# Calculated work function and surface energy of films with (0001) faces that contain platinum

The table lists the work function and surface energy of 8 films with (0001) faces that contain platinum, as calculated at the PBEsol level with VASP.

```
crystal         crystal structure    film  work function (eV)  surface energy (J/m²)
Pt2Sn3(0001)             P6_3/mmc  19.5 Å               4.003                   0.89
Pt2Bi3Sb(0001)                R-3  11.9 Å               4.143                   1.04
Ga3Pt2(0001)                P-3m1   5.3 Å               4.646                   1.13
In2Pt3(0001)             P6_3/mmc  13.7 Å               4.888                   1.18
Pt2Si3(0001)             P6_3/mmc  18.0 Å               4.331                   1.33
NiPt2(0001)             CdI2 type   6.5 Å               5.514                   1.39
Pd2Pt(0001)                 P-3m1   6.7 Å               5.375                   1.79
PtIr3(0001)              P6_3/mmc   4.5 Å               5.568                   2.15
```

Of all entries, PtIr3(0001) has the highest surface energy and Pt2Sn3(0001) the lowest, with 2.15 J/m² and 0.89 J/m² respectively. A tendency is observed for the work function to be larger where the surface energy is higher. Not every pair fits. For Pt2Si3(0001) the surface energy is 1.33 J/m² and the work function is 4.331 eV. For Ga3Pt2(0001) they are 1.13 J/m² and 4.646 eV. The work function of Pt2Si3(0001) is smaller, although its surface energy is higher.